# Mean nearest-neighbour distance, shear modulus and bulk modulus of crystals that contain manganese

Here the mean nearest-neighbour distance, shear modulus and bulk modulus of 13 crystals that contain manganese are shown. Each value was calculated in the chgnet package, with CHGNet 0.3.0 as the method.

```
crystal         structure  mean nearest-neighbour distance (Å)  shear modulus (GPa)  bulk modulus (GPa)
MnIn2F4            I4/mmm                                 2.21                  9.0               36.27
Sr2MnPbO6           P-3m1                                 2.11                 12.9               52.27
Na2MnFeF6            C2/m                                 2.16                 15.0               44.14
Mn2SeSO8             Amm2                                 1.67                 18.8               41.10
Li4MnFe3As4O16         Pm                                 1.84                 22.1               61.90
Mn3Co2O5             R-3m                                 2.19                 31.4              118.34
VMn             CsCl type                                 2.49                 32.7              192.57
MgMnSO                 Cm                                 2.27                 33.0               87.86
MnNF               Pmn2_1                                 1.93                 35.0               87.06
MnCuO2             P4/mmm                                 2.09                 37.3              135.21
Mn3SO6                R-3                                 1.86                 43.4              207.76
MnGaCo2           Heusler                                 2.48                 44.7              188.63
Sr2MnSnO6          P4/mmm                                 2.12                 63.3              123.88
```

In general, the bulk modulus tends to be higher where the shear modulus is higher. This is a tendency, not a strict rule. Not all crystals follow the trend, as Sr2MnSnO6 and VMn show. The shear modulus is higher for Sr2MnSnO6 (63.3 GPa versus 32.7 GPa), but the bulk modulus of Sr2MnSnO6, 123.88 GPa, is lower than that of VMn, 192.57 GPa.

The shear modulus of VMn (32.7 GPa) is close to that of MgMnSO (33.0 GPa). Their bulk modulus, however, differs clearly, with 192.57 GPa for VMn against 87.86 GPa for MgMnSO. When the mean shear modulus is taken separately, 19.7 GPa is obtained for the 3 crystals that contain fluorine and 34.0 GPa for the others.